**Calculated values: volume per atom and density of crystals of two elements**

The table below lists volume per atom and density for 15 crystals of two elements, calculated with PBE in VASP.

| crystal | structure | volume per atom (Å³) | density (g/cm³) |
|---|---|---|---|
| RbBr | P4/nmm | 36.8 | 3.7 |
| Sr3Ru | Cu3Au type | 32.7 | 4.6 |
| Na2Sc | P6/mmm | 30.5 | 1.6 |
| Sb4O | I4/mmm | 27.5 | 6.1 |
| WSb2 | CdI2 type | 23.2 | 10.2 |
| InAs3 | Fm-3m | 20.8 | 6.8 |
| Hf7N | P-3m1 | 20.0 | 13.1 |
| MgW | rock salt | 18.7 | 9.2 |
| CdF2 | P6_3/mmc | 16.2 | 5.1 |
| Si4O | I4/mmm | 14.9 | 2.9 |
| Si2C | P2_1 | 13.0 | 2.9 |
| BeRh2 | I4_1/amd | 12.6 | 9.5 |
| Si2C | P6_3/mmc | 10.9 | 3.5 |
| Be3H2 | P321 | 10.0 | 1.0 |
| PtB2 | P6/mmm | 9.8 | 12.2 |

Density ranges from 1.0 g/cm³ for Be3H2 to 13.1 g/cm³ for Hf7N. Knowing the density of a crystal here tells you little about its volume per atom. The density follows from two numbers: the mean atomic mass and the volume per atom. Their ratio, in u per Å³, times 1.6605 gives g/cm³. For the 3 entries that contain silicon, the average density comes to 3.1 g/cm³, and for the remainder to 6.9 g/cm³.